This table covers 9 crystals of space group C2/m. Their mean nearest-neighbour distance, formation energy and density were obtained from calculations with PET-OMat-S in UPET. The mean atomic mass is determined by the formula and is independent of the calculations.

```
crystal     mean atomic mass (u)  mean nearest-neighbour distance (Å)  formation energy (eV/atom)  density (g/cm³)
Fe7Ni                       56.2                                 2.46                      0.0059             8.13
Pb2BiPS6                    84.7                                 2.47                     -0.1354             5.95
Ge6Se5S                     71.9                                 2.78                     -0.1992             5.35
IrSe2                      116.7                                 2.48                     -0.2961             9.68
TaMo3N2                     82.8                                 2.12                     -0.4242            11.01
Ta5CrC6                     85.7                                 2.20                     -0.4845            13.01
Ta3NbC4                     85.5                                 2.24                     -0.6141            12.59
ScAl2Ga2N5                  30.8                                 2.06                     -0.8675             5.32
La4Ga2N5                    69.6                                 2.11                     -0.9813             6.43
```

A higher density tends to go with a higher mean atomic mass, although not in every case. One departure from the trend concerns Fe7Ni and Pb2BiPS6. The density is 8.13 g/cm³ for Fe7Ni and 5.95 g/cm³ for Pb2BiPS6, while the mean atomic mass is 56.2 u and 84.7 u respectively, so the mean atomic mass of Fe7Ni is lower. Heavier atoms would by themselves raise the density of Pb2BiPS6 relative to Fe7Ni. They occupy more room, however (23.64 Å³ against 11.49 Å³ per atom), and this makes Pb2BiPS6 the less dense crystal.